The following volumes per atom of 12 crystals of three elements were calculated with VASP 6.6.1 at the PBE level. The mean atomic mass needs no calculation of the crystal and is derived from the formula alone.

```
crystal   structure  mean atomic mass (u)  volume per atom (Å³)
CaNdAu3        P4mm                 155.0                  28.7
La3Si2Br     P6/mmm                  92.1                  36.2
Al2GaTe4        I-4                  90.6                  33.8
AlCd2O       P4/mmm                  67.0                  18.5
ZrHfP4        F-43m                  65.6                  16.0
Mg3CdSe4         Pm                  62.7                  21.8
Sc2Ga4S       P-4m2                  57.3                  19.1
CaAs2O5       P-6m2                  33.7                  16.4
Ti4AlC3    P6_3/mmc                  31.8                  12.1
NbSiO4         Cmmm                  30.8                   9.9
V2AlN3        P-3m1                  28.5                   8.8
Li3ZrN2      I4/mmm                  23.3                  12.7
```

The volume per atom of La3Si2Br, 36.2 Å³, is the largest volume per atom listed, while that of V2AlN3, 8.8 Å³, is the smallest volume per atom. The volume per atom tends to follow the mean atomic mass: a higher mean atomic mass usually comes with a larger volume per atom. The tendency does not hold for AlCd2O and Mg3CdSe4. With a higher mean atomic mass (67.0 u against 62.7 u), AlCd2O still has a smaller volume per atom (18.5 Å³ against 21.8 Å³).